Density and mean nearest-neighbour distance computed for a set of crystals of space group Imma

The density and mean nearest-neighbour distance given here for 10 crystals of space group Imma are results of PET-MAD-S 1.6 calculations run in UPET 0.3.1. The mean atomic mass follows from the chemical formula alone.

```
crystal    mean atomic mass (u)  density (g/cm³)  mean nearest-neighbour distance (Å)
InTl                        160              9.4                                3.392
ZrAlAg                       75              6.9                                2.811
PdPt                        151             16.5                                2.772
TaRu                        141             14.7                                2.686
Pb2C                        142              9.5                                2.291
Hf2TaNbC4                    85             12.0                                2.262
Sc2AlInN4                    36              5.5                                2.170
MgSnO2                       44              4.1                                2.042
Mg2HfO4                      42              5.9                                2.031
Ge2SnN4                      46              6.9                                1.959
```

As a tendency, the mean atomic mass increases with the mean nearest-neighbour distance. ZrAlAg has a larger mean nearest-neighbour distance than Pb2C, 2.811 Å against 2.291 Å. Its mean atomic mass is nevertheless lower, 75 u against 142 u. InTl has the largest mean nearest-neighbour distance in the set, 3.392 Å, while Ge2SnN4 has the smallest mean nearest-neighbour distance, 1.959 Å.